**Density, volume per atom and density of states near the Fermi level for a set of crystals that contain tantalum**

We calculated the density, volume per atom and density of states near the Fermi level for 9 crystals that contain tantalum and collected the results in the table below. The method was PBE+SOC, and the program was the unnamed code.

| crystal | structure | density (g/cm³) | volume per atom (Å³) | DOS within 0.2 eV of the Fermi level (states/eV per atom) |
|---|---|---|---|---|
| TaN | wurtzite | 12.3 | 13.1 | 0.210 |
| TaSi2 | I4/mmm | 8.9 | 14.7 | 0.279 |
| TaC | rock salt | 14.3 | 11.2 | 0.322 |
| TaSiC2 | P6_3mc | 7.8 | 12.4 | 0.343 |
| TaRe | Cmmm | 18.6 | 16.4 | 0.497 |
| TaGe | I-4m2 | 11.6 | 18.1 | 0.611 |
| TaMo | Cmmm | 13.6 | 16.9 | 0.724 |
| TaW | Cmmm | 17.8 | 17.0 | 0.783 |
| TaNb | Cmmm | 12.5 | 18.2 | 1.454 |

Of all the crystals, TaNb had the highest density of states near the Fermi level (1.454 states/eV per atom), while TaN had the lowest (0.210 states/eV per atom). When we sorted the crystals by volume per atom, the density of states near the Fermi level mostly rose along with it: where the volume per atom was larger, the density of states near the Fermi level was usually higher too.

Not all crystals followed this. Compared with TaC, TaN had a larger volume per atom, 13.1 Å³ against 11.2 Å³, and still a lower density of states near the Fermi level, 0.210 states/eV per atom against 0.322 states/eV per atom. We compared TaGe and TaNb, which had nearly the same volume per atom: 18.1 Å³ and 18.2 Å³. Their density of states near the Fermi level came out clearly different, at 0.611 states/eV per atom and 1.454 states/eV per atom.